# The volumes per atom of crystals that contain molybdenum from calculations

We use Quantum ESPRESSO with PBE+D2 to calculate the volumes per atom of 11 crystals that contain molybdenum. The table shows the results. The formula of each crystal fixes its mean atomic mass, so this column is not a result of the calculations.

```json
[
  {"crystal": "MoN", "structure": "P6_3mc", "volume per atom (Å³)": 9.9, "mean atomic mass (u)": 55},
  {"crystal": "MoSi2", "structure": "P6_222", "volume per atom (Å³)": 13.2, "mean atomic mass (u)": 51},
  {"crystal": "MoSi2", "structure": "P6/mmm", "volume per atom (Å³)": 13.7, "mean atomic mass (u)": 51},
  {"crystal": "MoP", "structure": "WC type", "volume per atom (Å³)": 14.4, "mean atomic mass (u)": 63},
  {"crystal": "MoSi2", "structure": "fluorite", "volume per atom (Å³)": 16.1, "mean atomic mass (u)": 51},
  {"crystal": "NbMo", "structure": "P2/m", "volume per atom (Å³)": 16.8, "mean atomic mass (u)": 94},
  {"crystal": "NbMo", "structure": "R-3m", "volume per atom (Å³)": 17.2, "mean atomic mass (u)": 94},
  {"crystal": "MoSe2", "structure": "P6_3/mmc", "volume per atom (Å³)": 20.6, "mean atomic mass (u)": 85},
  {"crystal": "MoTeS", "structure": "R3m", "volume per atom (Å³)": 21.2, "mean atomic mass (u)": 85},
  {"crystal": "MoTeSe", "structure": "P-3m1", "volume per atom (Å³)": 22.8, "mean atomic mass (u)": 101},
  {"crystal": "MoTe2", "structure": "P6_3/mmc", "volume per atom (Å³)": 25.2, "mean atomic mass (u)": 117}
]
```

The mean atomic mass and the volume per atom mostly rise together: a higher mean atomic mass usually comes with a larger volume per atom. MoN does not follow this trend. Its mean atomic mass is higher than that of MoSi2 (P6/mmm) (55 u against 51 u), but its volume per atom is smaller (9.9 Å³ against 13.7 Å³).